MACE calculations with MACE-MPA-0+D3(BJ) give the distance to the site's neighbours and change in volume per atom of the 13 point defects in crystals that contain selenium listed here.

| crystal | crystal structure | defect | mean distance to neighbours (Å) | change in volume (%) |
|---|---|---|---|---|
| Ga4Se3S | P3m1 | 25% Si | 2.4189 | -1.99 |
| InSe | P-6m2 | Sr-doped, cell of 32 atoms | 2.9681 | 2.52 |
| Bi2Se3 | R-3m | 8.33% Cl | 3.1160 | 0.52 |
| Al4TeSeS2 | P3m1 | Ge-doped, cell of 32 atoms | 2.4803 | 0.05 |
| MoSe2 | P6_3/mmc | 12.5% V | 2.4852 | -0.18 |
| HfSeS | P3m1 | N-doped, cell of 27 atoms | 2.0433 | -1.42 |
| ZnCdSeS | Pmm2 | As-doped, cell of 32 atoms | 2.4785 | 0.90 |
| WMoTeSe3 | P3m1 | I-doped, cell of 36 atoms | 2.7584 | 2.25 |
| Ga4Te2SeS | P3m1 | 6.25% Sn | 2.7231 | 0.83 |
| ZrSn2SeS5 | P3m1 | 5% As | 2.6710 | 1.29 |
| Sb2SeSI2 | Pmn2_1 | Mg-doped, cell of 24 atoms | 2.6165 | -1.05 |
| Se | P3_221 | 11.1% Sb, +1.6% biaxial strain in the (0001) plane | 2.6933 | 1.59 |
| In2TeSe | R3m | 12.5% Zn, −4.5% biaxial strain in the (0001) plane | 2.6435 | -1.70 |

The change in volume per atom is largest for Sr-doped InSe, at 2.52 %, and smallest for Ga4Se3S with 25% Si, at -1.99 %. Distance to the site's neighbours and change in volume per atom tend to increase together across the table. Bi2Se3 with 8.33% Cl and Se with 11.1% Sb run against this trend. The distance to the site's neighbours of Bi2Se3 with 8.33% Cl is larger (3.1160 Å against 2.6933 Å), but its change in volume per atom is smaller (0.52 % against 1.59 %).